# Computed band gap, ionisation energy and surface energy for films that contain lithium

The table below lists the band gap, ionisation energy and surface energy of 12 films that contain lithium, calculated at the r2SCAN level with GPAW.

```
crystal          crystal structure   film  band gap (eV)  ionisation energy (eV)  surface energy (J/m²)
LiCl(110)                rock salt  7.2 Å          5.874                     7.1                  0.375
Li3ICl2(110)                I4/mmm  8.2 Å          5.619                     6.8                  0.054
LiInSe2(010)                Pna2_1  8.4 Å          2.329                     6.3                  0.424
LiC(100)                      Immm  9.1 Å          3.739                     6.2                  0.563
LiI(110)                 rock salt  8.5 Å          4.431                     6.2                  0.193
LiAgCl2(10-10)                R-3m  8.6 Å          2.396                     6.2                  0.353
Li2InSbSe4(100)              I-4m2  5.6 Å          0.938                     5.0                  0.150
LiMgAs(110)           half-Heusler  6.6 Å          1.616                     4.7                  0.770
LiH(001)                 rock salt  4.0 Å          2.776                     4.3                  0.368
LiBC(11-20)               P6_3/mmc  4.1 Å          0.481                     4.0                  3.099
CsLiS(11-20)              P6_3/mmc  4.3 Å          2.578                     3.6                  0.297
Ba2Li2CS(11-20)              P-6m2  8.3 Å          0.312                     2.3                  0.463
```

Across the table, the band gap generally follows the ionisation energy: where the ionisation energy is higher, the band gap is usually larger too. This trend does not hold for every pair, however. Of Li2InSbSe4(100) and CsLiS(11-20), Li2InSbSe4(100) has the higher ionisation energy (5.0 eV against 3.6 eV), yet its band gap (0.938 eV) is smaller than that of CsLiS(11-20) (2.578 eV). Another case of this kind is LiInSe2(010), whose ionisation energy of 6.3 eV exceeds the 4.3 eV of LiH(001), yet whose band gap of 2.329 eV is smaller than the corresponding 2.776 eV. The band gap ranges from 0.312 eV for Ba2Li2CS(11-20) to 5.874 eV for LiCl(110). Averaged over the 3 crystals that contain chlorine, the band gap is 4.630 eV, compared with 2.133 eV for the others.